Maximum atomic spin moment and density of states near the Fermi level of vanadium-doped crystals

Listed below are 8 vanadium-doped crystals together with their maximum atomic spin moment and density of states near the Fermi level. These values were obtained from calculations with PBE performed in GPAW.

```
crystal   crystal structure                            defect  max. spin moment of an atom (μB)  DOS within 0.4 eV of the Fermi level (states/eV per atom)
TiCrO4                 Cmmm         V-doped, cell of 24 atoms                               2.1                                                      0.326
Si2GeC                  R3m         V-doped, cell of 28 atoms                               1.9                                                      0.267
Ti2RuRe             Heusler         V-doped, cell of 32 atoms                               1.7                                                      0.644
Si2Ge3Sn               P3m1         V-doped, cell of 24 atoms                               1.4                                                      0.188
TiSe2                     –  V-doped, sheet, cell of 36 atoms                               1.1                                                      0.326
HfTi2CN2             I4/mmm         V-doped, cell of 30 atoms                               0.9                                                      0.372
TaSi3C4                P3m1         V-doped, cell of 32 atoms                               0.5                                                      0.216
IrRu3O8                Cmmm         V-doped, cell of 24 atoms                               0.3                                                      0.615
```

No clear relation between the maximum atomic spin moment and the density of states near the Fermi level was evident in this table. Of the crystals in the table, V-doped TiCrO4 had the largest maximum atomic spin moment, at 2.1 μB, and V-doped IrRu3O8 the smallest, at 0.3 μB.